For 19 crystals of space group C2/m we collect here the minimum direct gap and mean nearest-neighbour distance, obtained from calculations with rev-vdW-DF2 in CP2K 2026.2. The mean atomic mass is not a result of the calculations. It follows directly from the chemical formula.

\begin{tabular}{lrrr}
\hline
crystal & minimum direct gap (eV) & mean nearest-neighbour distance (Å) & mean atomic mass (u) \\
\hline
Ba2TaBiO6 & 2.7 & 2.1816 & 76 \\
GaCuCl4 & 0.5 & 2.4144 & 46 \\
AlPN2 & 1.5 & 1.7247 & 21 \\
Sc2Al2InN5 & 1.6 & 2.1307 & 33 \\
Nb2Sn3S10 & 0.5 & 2.4904 & 58 \\
ZrHfO4 & 4.2 & 2.0947 & 56 \\
SiGe4 & 0.2 & 2.4470 & 64 \\
Ti2Sn3S10 & 0.7 & 2.4958 & 51 \\
Ge6Te2SeS3 & 0.2 & 2.7228 & 72 \\
HfSn2S6 & 0.5 & 2.5850 & 68 \\
ZrHf3S8 & 0.9 & 2.5367 & 74 \\
NaN3 & 4.4 & 1.5056 & 16 \\
YSc2In2N5 & 1.5 & 2.2820 & 48 \\
TaPb2BiO6 & 2.3 & 2.1424 & 90 \\
SiGe4SnN8 & 1.1 & 1.9538 & 39 \\
ZrHf3Se8 & 0.6 & 2.6841 & 105 \\
Pb6Te2SeS3 & 0.5 & 3.0755 & 139 \\
GaAuCl4 & 1.1 & 2.4499 & 68 \\
Sc3InN4 & 1.5 & 2.2328 & 38 \\
\hline
\end{tabular}

The minimum direct gap and the mean nearest-neighbour distance broadly run against each other: where the minimum direct gap is larger, the mean nearest-neighbour distance is usually smaller. Compare ZrHf3Se8 with SiGe4. Although ZrHf3Se8 has the larger minimum direct gap (0.6 eV versus 0.2 eV), its mean nearest-neighbour distance of 2.6841 Å is larger than that of SiGe4, which is 2.4470 Å. In this set, no crystal exceeds Pb6Te2SeS3 in mean nearest-neighbour distance (3.0755 Å), and none falls below NaN3 (1.5056 Å).